### Calculation record: density and volume per atom of crystals that contain strontium

Calculations with LDA in VASP 6.6.1 gave the density and volume per atom of 12 crystals that contain strontium, which the table reports. The column of mean atomic mass is derived from the formula alone. LDA usually gives volumes slightly smaller than measured, and so densities slightly too high.

| crystal | mean atomic mass (u) | density (g/cm³) | volume per atom (Å³) |
|---|---|---|---|
| SrMg (zinc blende) | 55.96 | 1.7 | 55.1 |
| SrCa (WC type) | 63.85 | 2.4 | 43.6 |
| KSrBr3 (cubic perovskite) | 73.29 | 3.2 | 38.6 |
| BaSr3 (Fm-3m) | 100.05 | 3.3 | 49.7 |
| BaSr (Cmmm) | 112.48 | 3.7 | 50.9 |
| Sr3Ag (Cu3Au type) | 92.68 | 4.3 | 36.2 |
| SrCuS2 (P4/nmm) | 53.82 | 4.6 | 19.6 |
| SrLa (CsCl type) | 113.27 | 4.7 | 39.9 |
| SrTe (rock salt) | 107.61 | 5.1 | 34.9 |
| SrNbO3 (cubic perovskite) | 45.70 | 6.0 | 12.7 |
| SrTl (CsCl type) | 146.00 | 7.8 | 30.9 |
| SrHfO3 (Pnma) | 62.82 | 8.0 | 13.1 |

The density ranges from 1.7 g/cm³ for SrMg to 8.0 g/cm³ for SrHfO3. Ordering the crystals by density shows that the volume per atom is generally smaller where the density is higher.

Compared with SrCa, BaSr has a higher density (3.7 g/cm³ against 2.4 g/cm³) but a volume per atom that is larger (50.9 Å³ against 43.6 Å³). This pair runs against the tendency. The higher density of BaSr comes from its heavier atoms: the mean atomic mass is 112.48 u, compared with 63.85 u for SrCa. This outweighs the larger volume per atom of BaSr. A further exception concerns SrLa and Sr3Ag: SrLa has the higher density (4.7 g/cm³ against 4.3 g/cm³), yet its volume per atom is larger (39.9 Å³ against 36.2 Å³). Although the atoms of SrLa take up more room than those of Sr3Ag, SrLa is the denser crystal. The reason is the mean atomic mass, 113.27 u for SrLa and 92.68 u for Sr3Ag. Density is this mass divided by the volume per atom.